I run PBE calculations in the unnamed plane-wave code for 11 point defects in crystals that contain lanthanum, and the table shows the resulting maximum shift of a host atom and outward shift of the neighbours.

| crystal | crystal structure | defect | max. shift of a host atom (Å) | mean outward shift of neighbours (Å) |
|---|---|---|---|---|
| LaAgO2 | P6_3/mmc | O vacancy, cell of 31 atoms | 0.4 | -0.40 |
| LaMo6S8 | R-3 | Mo vacancy, cell of 29 atoms | 0.1 | -0.02 |
| LaSb2 | Cmce | La vacancy, cell of 23 atoms | 1.0 | -0.01 |
| La2ZnNiSb4 | P-4m2 | Zn-on-Sb antisite (site 2 of 3), cell of 32 atoms | 0.1 | 0.00 |
| LaSbTe | P4/nmm | La vacancy, cell of 23 atoms | 0.1 | 0.00 |
| LaFe4Sb12 | Im-3 | Fe vacancy, cell of 33 atoms | 0.0 | 0.00 |
| LaLuRh6B4 | P6/mmm | Rh vacancy, cell of 35 atoms | 0.1 | 0.01 |
| LaMn2Si2 | I4/mmm | Si vacancy, cell of 24 atoms | 0.3 | 0.01 |
| La4BiSb3 | Pm-3m | La vacancy (next to 2 Bi and 4 Sb), cell of 31 atoms | 0.1 | 0.02 |
| LaNiSi | I4_1md | Si-on-Ni antisite, cell of 30 atoms | 0.1 | 0.04 |
| LaYNb2O8 | C2 | Nb vacancy (site 2 of 2), cell of 23 atoms | 0.5 | 0.32 |

In this table, the outward shift of the neighbours does not follow the maximum shift of a host atom in any clear way. The O vacancy in LaAgO2 has the smallest outward shift of the neighbours, -0.40 Å, and the Nb vacancy in LaYNb2O8 the largest, 0.32 Å.